Computed change in volume per atom and maximum gap near the Fermi level for a set of hafnium-doped crystals

The following table collects change in volume per atom and maximum gap near the Fermi level for 19 hafnium-doped crystals. These are calculated values, obtained with PBEsol using VASP 6.6.1.

| crystal | crystal structure | defect | change in volume (%) | max. gap near the Fermi level (eV) |
|---|---|---|---|---|
| Sb4Te3S3 | P1 | Hf-doped, cell of 30 atoms | 1.00 | 0.34 |
| ScIn3N4 | Pm | Hf-doped, cell of 32 atoms | 0.83 | 0.62 |
| Y2ScInN4 | P2/m | Hf-doped, cell of 32 atoms | -1.50 | 0.65 |
| ZrSiC2 | P3m1 | Hf-doped, cell of 32 atoms | -0.19 | 0.73 |
| Lu2CdS4 | spinel | Hf-doped, cell of 28 atoms | -1.17 | 0.95 |
| ScAlGaN3 | P3m1 | Hf-doped, cell of 24 atoms | 0.38 | 1.14 |
| ScInN2 | R-3m | Hf-doped, cell of 28 atoms | 0.53 | 1.80 |
| GaN | wurtzite | Hf-doped, cell of 36 atoms | 3.12 | 1.89 |
| SrTiO3 | cubic perovskite | Hf-doped, cell of 35 atoms | 2.28 | 1.98 |
| TiO2 | I4_1/amd | Hf-doped, cell of 30 atoms | 2.16 | 2.19 |
| ZrTi2Pb3O9 | Pm | Hf-doped, cell of 30 atoms | 1.61 | 2.21 |
| La2TiZnO6 | R-3 | Hf-doped, cell of 30 atoms | 0.18 | 3.00 |
| Sc2AlInO6 | R3 | Hf-doped, cell of 40 atoms | 1.71 | 3.12 |
| BaZrO3 | cubic perovskite | Hf-doped, cell of 40 atoms | -0.32 | 3.14 |
| Si5GeN8 | I-4 | Hf-doped, cell of 28 atoms | 4.01 | 3.17 |
| Zr3TiO8 | I-42m | Hf-doped, cell of 48 atoms | -0.21 | 3.39 |
| ZrO2 | rutile | Hf-doped, cell of 24 atoms | -0.40 | 3.61 |
| Lu2O3 | P-3m1 | Hf-doped, −1.5% biaxial strain in the (0001) plane, cell of 30 atoms | -0.44 | 3.81 |
| NaScO2 | R-3m | Hf-doped, cell of 28 atoms | 0.42 | 4.03 |

Knowing the change in volume per atom of a crystal here tells us little about its maximum gap near the Fermi level.